Let me start with what is in the table: 10 crystals of space group Pc that contain phosphorus and their density, mean nearest-neighbour distance, formation energy and lattice parameter c, each value from a VASP 6.6.1 calculation with PBE.

```json
[
  {"crystal": "K2CdPbSbP", "density (g/cm³)": 4.221, "mean nearest-neighbour distance (Å)": 2.9689, "formation energy (eV/atom)": -0.2661, "c (Å)": 7.944},
  {"crystal": "GaInAsP", "density (g/cm³)": 4.832, "mean nearest-neighbour distance (Å)": 2.4592, "formation energy (eV/atom)": -0.2902, "c (Å)": 7.147},
  {"crystal": "AlGaPN", "density (g/cm³)": 3.745, "mean nearest-neighbour distance (Å)": 2.0585, "formation energy (eV/atom)": -0.4339, "c (Å)": 6.086},
  {"crystal": "Ta2PIN2", "density (g/cm³)": 7.293, "mean nearest-neighbour distance (Å)": 2.2469, "formation energy (eV/atom)": -0.5331, "c (Å)": 5.267},
  {"crystal": "Ta2PBrN2", "density (g/cm³)": 6.815, "mean nearest-neighbour distance (Å)": 2.2248, "formation energy (eV/atom)": -0.6415, "c (Å)": 5.251},
  {"crystal": "Ta2PN2Cl", "density (g/cm³)": 8.689, "mean nearest-neighbour distance (Å)": 2.2233, "formation energy (eV/atom)": -0.6988, "c (Å)": 5.562},
  {"crystal": "Ta2AsP", "density (g/cm³)": 11.590, "mean nearest-neighbour distance (Å)": 2.5627, "formation energy (eV/atom)": -0.7203, "c (Å)": 6.264},
  {"crystal": "CeYZn2Cu2P4", "density (g/cm³)": 5.541, "mean nearest-neighbour distance (Å)": 2.4830, "formation energy (eV/atom)": -0.7673, "c (Å)": 6.925},
  {"crystal": "TaNbAsP", "density (g/cm³)": 9.386, "mean nearest-neighbour distance (Å)": 2.5646, "formation energy (eV/atom)": -0.7838, "c (Å)": 6.264},
  {"crystal": "Nb2AsP", "density (g/cm³)": 7.192, "mean nearest-neighbour distance (Å)": 2.5680, "formation energy (eV/atom)": -0.8444, "c (Å)": 6.273}
]
```

Of all the crystals here, K2CdPbSbP gives the largest lattice parameter c, 7.944 Å, and Ta2PBrN2 the smallest lattice parameter c, 5.251 Å. Broadly, crystals with a larger mean nearest-neighbour distance also have a larger lattice parameter c, though not every pair follows this. Not every pair fits. With 2.5646 Å, TaNbAsP has a larger mean nearest-neighbour distance than GaInAsP (2.4592 Å), and still its lattice parameter c of 6.264 Å is smaller than that of GaInAsP, 7.147 Å. If you put Ta2PIN2 next to AlGaPN, you see the tendency fail again. The mean nearest-neighbour distance of Ta2PIN2 is larger (2.2469 Å against 2.0585 Å), but its lattice parameter c (5.267 Å) is smaller than that of AlGaPN (6.086 Å). On average, the 4 crystals that contain nitrogen come to a lattice parameter c of 5.542 Å, while the remaining crystals average 6.803 Å.

Here the calculations say nothing about whether each crystal can be made. Some of them exist only on paper.